None of the values below were measured. The band gap, volume per atom and bulk modulus of these 12 crystals that contain mercury were calculated with r2SCAN in the unnamed code. The mean atomic mass is not a result of the calculations. It follows directly from the chemical formula.

\begin{tabular}{lrrrr}
\hline
crystal & mean atomic mass (u) & band gap (eV) & volume per atom (Å³) & bulk modulus (GPa) \\
\hline
Hg3PbS4 (P-43m) & 117.15 & 0.759 & 28.22 & 52 \\
Hg3SeS2 (P3m1) & 124.14 & 0.000 & 27.18 & 55 \\
ZnHg4S5 (I-4m2) & 102.80 & 0.162 & 24.60 & 62 \\
Mg2HgSeS2 (Cm) & 65.38 & 2.014 & 24.85 & 56 \\
Cu2HgSiTe4 (I-42m) & 108.27 & 0.296 & 28.01 & 54 \\
ZnHgS2 (P4/mmm) & 82.52 & 0.000 & 18.84 & 86 \\
Al2HgTe4 (P-42m) & 109.28 & 1.124 & 32.85 & 34 \\
Mg2CdHg3O6 (C2/m) & 71.57 & 1.833 & 14.31 & 101 \\
Li2HgSiSe4 (I-42m) & 69.80 & 1.599 & 24.00 & 38 \\
MgZnHgTe3 (P3m1) & 112.18 & 0.760 & 32.57 & 42 \\
Hg2TeSe (R3m) & 151.94 & 0.000 & 32.50 & 44 \\
CdHg3Te4 (P-43m) & 153.07 & 0.000 & 35.46 & 40 \\
\hline
\end{tabular}

Take Cu2HgSiTe4 and Al2HgTe4. Their mean atomic masses almost coincide at 108.27 u and 109.28 u, but their band gaps, 0.296 eV and 1.124 eV, are clearly apart. As a rule, the band gap falls as the mean atomic mass rises in this table.

Not every pair fits. With a mean atomic mass of 117.15 u, Hg3PbS4 is ahead of ZnHgS2 at 82.52 u, but its band gap of 0.759 eV is larger than the 0.000 eV of ZnHgS2. Likewise, the mean atomic mass of MgZnHgTe3 is higher than that of ZnHg4S5, 112.18 u compared with 102.80 u, and still its band gap is larger: 0.760 eV for MgZnHgTe3, 0.162 eV for ZnHg4S5. For band gap, the 3 crystals that contain magnesium average 1.536 eV, against 0.438 eV for the others. Whether all of these crystals can be made is a question such calculations do not answer, and a few exist only on paper.